Using PBEsol as implemented in the unnamed code, we computed the Drude plasma energy, basal-plane product of resistivity and mean free path and density of 7 crystals that contain barium. The table below summarizes these values.

| crystal | structure | Drude plasma energy (eV) | basal-plane product of resistivity and mean free path (×10⁻¹⁶ Ω m²) | density (g/cm³) |
|---|---|---|---|---|
| BaMgGa3 | I-4m2 | 3.98 | 18.51 | 5.354 |
| BaAlGe | P-6m2 | 3.47 | 16.62 | 4.773 |
| BaSi4 | I4/mmm | 6.70 | 9.01 | 3.975 |
| BaGa3Cu | I4mm | 5.38 | 10.96 | 6.605 |
| BaAlGa | P-6m2 | 2.66 | 21.37 | 4.495 |
| BaZnSi | P6_3/mmc | 2.29 | 33.57 | 4.942 |
| BaZn3Ga | I4mm | 4.89 | 12.80 | 6.334 |

Within this table, the density and the Drude plasma energy show no clear relation to each other. The values of the density span from 3.975 g/cm³, found for BaSi4, to 6.605 g/cm³, found for BaGa3Cu.